Below are the mean nearest-neighbour distance and density of 10 crystals of space group P6_3mc. None of these numbers are measured. They come from PET-MAD-S 1.6+D3(BJ) calculations done in UPET. Keep in mind that the average atomic mass is simply worked out from the formula and involves no calculation of the crystal.

\begin{tabular}{lrrr}
\hline
crystal & mean nearest-neighbour distance (Å) & density (g/cm³) & mean atomic mass (u) \\
\hline
WTeS & 2.5192 & 8.99 & 114 \\
SnO2 & 2.0898 & 6.37 & 50 \\
NbInC2 & 2.0633 & 6.32 & 58 \\
AgI & 2.8707 & 6.08 & 117 \\
MoSeS & 2.4469 & 5.99 & 69 \\
SnSe2 & 2.7118 & 5.86 & 92 \\
Cd4Te3Se & 2.7171 & 5.74 & 114 \\
ZnIn2S4 & 2.4339 & 4.43 & 60 \\
SnS2 & 2.5704 & 4.41 & 61 \\
AlSe & 2.4456 & 3.54 & 53 \\
\hline
\end{tabular}

If you compare mean nearest-neighbour distances and mean atomic masses, the crystals with the larger mean nearest-neighbour distances mostly also have the higher mean atomic masses. An example that does not fit is SnSe2 against WTeS: 2.7118 Å against 2.5192 Å in mean nearest-neighbour distance, but 92 u against 114 u in mean atomic mass, so the mean atomic mass of SnSe2 is lower.

Of all the entries, AgI comes out with the largest mean nearest-neighbour distance (2.8707 Å) and NbInC2 with the smallest (2.0633 Å). The series SnO2 2.0898 Å, SnS2 2.5704 Å, SnSe2 2.7118 Å changes one element down a group, and the mean nearest-neighbour distance increases each time.